Crystals that contain arsenic: density and volume per atom

With VASP, the density and volume per atom were computed at the PBE+D3(BJ) level for 14 crystals that contain arsenic, which are collected in the following table. The column for the mean atomic mass is derived from the chemical formula of each crystal.

| crystal | structure | mean atomic mass (u) | density (g/cm³) | volume per atom (Å³) |
|---|---|---|---|---|
| LuAsTe2Se2 | P-6m2 | 110.51 | 7.0 | 26.0 |
| LaAs | zinc blende | 106.92 | 4.6 | 38.2 |
| Sb2As2Te3Se3 | Pm | 101.31 | 6.1 | 27.6 |
| Zr5AsPTe4 | R3m | 97.49 | 7.0 | 23.0 |
| GaInSbAs | P3m1 | 95.31 | 5.5 | 28.8 |
| AlAsTe2Se2 | P-6m2 | 85.84 | 6.1 | 23.4 |
| GeSnAs2 | R3m | 85.30 | 4.9 | 29.2 |
| NbAsBr | P3m1 | 82.58 | 6.5 | 21.1 |
| GaAs | Pa-3 | 72.32 | 5.7 | 21.0 |
| VSbAs2Cl2 | P-6m2 | 65.57 | 4.8 | 22.8 |
| GaCuAsCl | I2_12_12_1 | 60.91 | 4.6 | 21.9 |
| MnZnAsCl | Cm | 57.67 | 4.1 | 23.4 |
| Si3As4 | I-43d | 54.85 | 4.5 | 20.4 |
| AlB6As7 | Fmm2 | 44.02 | 3.9 | 18.6 |

Crystals with a higher mean atomic mass tend to have a larger volume per atom as well. One deviation is found for NbAsBr and MnZnAsCl. The mean atomic mass is 82.58 u for NbAsBr and 57.67 u for MnZnAsCl, while the volume per atom is 21.1 Å³ and 23.4 Å³, so the volume per atom of NbAsBr is smaller despite its higher mean atomic mass. These calculations give no indication of whether every crystal listed can be made. Some of the crystals exist only on paper.